## Crystals of space group P-3m1 and their calculated elastic constant C33 and transverse speed of sound

The table below lists the elastic constant C33 and transverse speed of sound of 9 crystals of space group P-3m1, all calculated with PET-MAD-S 1.6 in UPET.

| crystal | C33 (GPa) | transverse speed of sound (km/s) |
|---|---|---|
| Lu2ScCd9 | 109.9 | 1.628 |
| Ag3Bi2AsSe6 | 72.8 | 1.632 |
| CaCd2Sb2 | 69.3 | 1.909 |
| SrHfCl2 | 70.4 | 2.318 |
| HfMoN2 | 550.4 | 3.640 |
| Ti3Ta3Al2C4 | 289.4 | 3.838 |
| Ba3ZrSn2O9 | 284.1 | 3.877 |
| Ti3V3Al2C4 | 314.1 | 5.257 |
| TiNbN2 | 610.4 | 5.273 |

There is a general tendency in the table for the transverse speed of sound to be higher when the elastic constant C33 is higher. Lu2ScCd9 and CaCd2Sb2 show that the rule can fail. The elastic constant C33 is higher for Lu2ScCd9 (109.9 GPa) than for CaCd2Sb2 (69.3 GPa), whereas the transverse speed of sound is lower for Lu2ScCd9 (1.628 km/s) than for CaCd2Sb2 (1.909 km/s). Another case of this kind is HfMoN2 compared with Ba3ZrSn2O9. Although the elastic constant C33 of HfMoN2 (550.4 GPa) is higher than that of Ba3ZrSn2O9 (284.1 GPa), the transverse speed of sound of HfMoN2 (3.640 km/s) is lower than that of Ba3ZrSn2O9 (3.877 km/s).